The table contains 11 crystals that contain silicon together with their minimum direct gap and density, which were calculated with GFN1-xTB in tblite.

| crystal | minimum direct gap (eV) | density (g/cm³) |
|---|---|---|
| Si3N4 (I-43d) | 4.87 | 3.2 |
| Si9Ge5 (C2) | 0.58 | 3.2 |
| TiSi8SnC10 (R3m) | 0.72 | 3.7 |
| Si6SnC7 (I-4m2) | 2.05 | 3.8 |
| TiSi2N4 (R3m) | 0.53 | 4.3 |
| Si6PbC7 (I-4m2) | 1.87 | 4.6 |
| Si2GeN4 (R3m) | 2.90 | 4.6 |
| HfSi4C5 (Cm) | 1.33 | 4.8 |
| HfSi4GeN8 (I-4) | 2.22 | 5.0 |
| HfSi2N4 (P2_1/m) | 1.44 | 5.4 |
| HfSi2N4 (Imma) | 0.81 | 6.9 |

Of all the crystals in the table, Si3N4 had the largest minimum direct gap (4.87 eV), and TiSi2N4 had the smallest minimum direct gap (0.53 eV). Across the table, the minimum direct gap did not follow the density in any clear way.